Here are 9 crystals that contain gallium with their minimum direct gaps, calculated with HSE06 using VASP 6.6.1. All structures had been relaxed beforehand with r2SCAN. The mean atomic mass in the table is not a calculated result. It follows directly from the formula.

| crystal | structure | minimum direct gap (eV) | mean atomic mass (u) |
|---|---|---|---|
| Ga6SbP5 | P3m1 | 0.28 | 57.91 |
| GaIn5As6 | Cm | 0.41 | 91.11 |
| GaSb | P4_2/mnm | 0.77 | 95.74 |
| AlGa5Sb6 | P3m1 | 0.88 | 92.18 |
| GaInN2 | R3m | 1.25 | 53.14 |
| GaInAg2O4 | P-3m1 | 2.74 | 58.03 |
| Al2GaP3 | P3m1 | 3.03 | 36.10 |
| Mg2GaIn3O8 | R-3m | 3.62 | 42.20 |
| Ga2S3 | I4_1md | 3.75 | 47.13 |

Of all the crystals here, Ga2S3 has the largest minimum direct gap (3.75 eV) and Ga6SbP5 the smallest (0.28 eV). Where the mean atomic mass is higher, the minimum direct gap tends to be smaller. AlGa5Sb6 doesn't follow this. Its mean atomic mass is higher than that of Ga6SbP5 (92.18 u against 57.91 u), yet its minimum direct gap, 0.88 eV, is larger than the 0.28 eV of Ga6SbP5. Ga6SbP5 and GaInAg2O4 have nearly the same mean atomic mass (57.91 u and 58.03 u), but clearly different values of the minimum direct gap: 0.28 eV against 2.74 eV.